Results for crystals of space group C222_1: mean nearest-neighbour distance, band gap and formation energy

We computed mean nearest-neighbour distance, band gap and formation energy with PBE in VASP 6.6.1 for 12 crystals of space group C222_1, and the table gives the results.

```
crystal      mean nearest-neighbour distance (Å)  band gap (eV)  formation energy (eV/atom)
AlGaBSb3                                   2.449            0.5                      0.0985
Ti3Pt3SiGe2                                2.556            0.9                     -0.8944
Si2Ge3Pb                                   2.485            0.0                      0.1542
AlGaBAs3                                   2.245            1.1                     -0.1822
AlGaBP3                                    2.135            1.2                     -0.3647
GePb3C2                                    2.418            0.0                      1.1451
Sc3TaO7                                    2.029            3.4                     -3.2709
Li2CdGeO4                                  1.883            2.5                     -1.7580
TiAl2Co2W                                  2.512            0.0                     -0.3257
GeO2                                       1.753            3.2                     -1.5910
Zn5Te2SeS2                                 2.478            1.0                     -0.6091
AlGaBN3                                    1.716            3.0                     -0.8379
```

As a rule, crystals with a larger band gap here have a lower formation energy, though not every pair follows it. The tendency does not hold for AlGaBP3 compared with Ti3Pt3SiGe2. Although the band gap of AlGaBP3 is larger, at 1.2 eV against 0.9 eV, its formation energy of -0.3647 eV/atom is higher than the -0.8944 eV/atom of Ti3Pt3SiGe2.